## Table of elastic constant C33 and heat capacity at 300 K for crystals of space group P-6m2

For 16 crystals of space group P-6m2, the table lists elastic constant C33 and heat capacity at 300 K as calculated at the PET-OMAD-S level in UPET 0.3.1.

| crystal | C33 (GPa) | isobaric heat capacity at 300 K (J/(K·mol of atoms)) |
|---|---|---|
| TiWN2 | 645 | 18.32 |
| SiSn | 119 | 22.52 |
| BaAgAs | 70 | 24.97 |
| VWN2 | 685 | 18.70 |
| NiCu3 | 302 | 23.90 |
| Al3Rh | 228 | 23.19 |
| Ta2NbN3 | 700 | 19.20 |
| NiRu3 | 514 | 23.37 |
| ZrMoC2 | 525 | 18.17 |
| Al3Ag | 137 | 23.93 |
| BaLiAs | 65 | 23.79 |
| Al3Pt | 224 | 23.41 |
| NbVN2 | 735 | 18.10 |
| NiIr3 | 520 | 24.13 |
| Al2CuPt | 245 | 23.59 |
| SiC | 533 | 14.46 |

At the top end of heat capacity at 300 K is BaAgAs with 24.97 J/(K·mol of atoms). At the bottom end is SiC with 14.46 J/(K·mol of atoms). Crystals with a higher heat capacity at 300 K mostly have a lower elastic constant C33. The tendency does not hold for NiIr3 and SiSn. Although NiIr3 has the higher heat capacity at 300 K, 24.13 J/(K·mol of atoms) compared with 22.52 J/(K·mol of atoms), its elastic constant C33 of 520 GPa is higher than the 119 GPa of SiSn. Although the heat capacity at 300 K of BaLiAs (23.79 J/(K·mol of atoms)) is close to that of NiIr3 (24.13 J/(K·mol of atoms)), their values of elastic constant C33, 65 GPa and 520 GPa, are well separated. The 4 crystals that contain nitrogen have a mean heat capacity at 300 K of 18.58 J/(K·mol of atoms), against 22.45 J/(K·mol of atoms) for the others.